We calculate the volume per atom and maximum atomic spin moment of 13 crystals that contain fluorine with PBE+U, running VASP, and collect the results in this table. The mean atomic mass does not come from the calculations. It follows directly from the formula.

| crystal | structure | volume per atom (Å³) | mean atomic mass (u) | max. spin moment of an atom (μB) |
|---|---|---|---|---|
| Rb2KMnF5 | P4/mbm | 20.68 | 40.0 | 4.61 |
| CsCaVF6 | Imma | 18.86 | 37.5 | 1.89 |
| Cs4EuMg3F12 | R-3m | 18.48 | 49.2 | 6.74 |
| Rb4MnPd3F12 | Cmmm | 16.29 | 47.2 | 4.61 |
| Rb4CoNi3F12 | R-3m | 15.22 | 40.2 | 2.78 |
| KNiPdF5 | Imma | 15.22 | 37.4 | 1.83 |
| FeF3 | ReO3 type | 14.70 | 28.2 | 4.49 |
| K3LiFe2F9 | P4/mmm | 14.56 | 27.1 | 4.15 |
| Gd3B2O6F3 | C2/c | 11.92 | 46.2 | 6.84 |
| Li2Fe4OF8 | Cc | 11.86 | 27.0 | 3.77 |
| LiCoCuF6 | Cmm2 | 11.11 | 27.0 | 3.23 |
| CaLi2VF8 | I-4 | 11.09 | 21.4 | 1.04 |
| Li2MnF5 | C2/c | 11.09 | 20.5 | 3.83 |

As a rule, though not without exceptions, the mean atomic mass is higher where the volume per atom is larger. KNiPdF5 breaks the pattern relative to Gd3B2O6F3. Its volume per atom is larger (15.22 Å³ against 11.92 Å³), while its mean atomic mass is lower (37.4 u against 46.2 u). These results describe crystals that may or may not be made in practice, and some of them exist only on paper.